Data: Fermi velocity, volume per atom and density of states near the Fermi level of crystals that contain tantalum

For each of 12 crystals that contain tantalum, the table gives Fermi velocity, volume per atom and density of states near the Fermi level. These are r2SCAN+D3(BJ) results obtained with the unnamed plane-wave code.

```
crystal  structure  mean Fermi velocity (×10⁵ m/s)  volume per atom (Å³)  DOS within 0.2 eV of the Fermi level (states/eV per atom)
TaNb          Cmmm                             5.6                 17.76                                                       1.33
TaTeS          R3m                             2.4                 23.17                                                       0.85
TaSe2          R3m                             2.7                 22.08                                                       0.76
TaS2           R3m                             2.7                 19.42                                                       0.75
TaO2     CdI2 type                             3.1                 12.46                                                       0.70
Ta2CuRu       Cmmm                             5.1                 15.09                                                       0.63
TaS2     CdI2 type                             5.3                 19.34                                                       0.51
TaMoC2      P4/mmm                             7.1                 10.64                                                       0.44
Ta2CuRu       P4mm                             4.3                 15.12                                                       0.42
TaNbC2        R-3m                             7.8                 11.07                                                       0.32
TaNbC2      P4/mmm                             9.1                 11.07                                                       0.32
TaC      rock salt                            10.1                 11.00                                                       0.30
```

- Of the crystals listed, TaTeS has the largest volume per atom and TaMoC2 the smallest.
- The table shows a tendency toward a smaller volume per atom in crystals with a higher Fermi velocity.
- One exception: TaNb, with Fermi velocity 5.6 ×10⁵ m/s, has a volume per atom of 17.76 Å³, while TaO2, with Fermi velocity 3.1 ×10⁵ m/s, has 12.46 Å³. So TaNb has the higher Fermi velocity but its volume per atom is larger.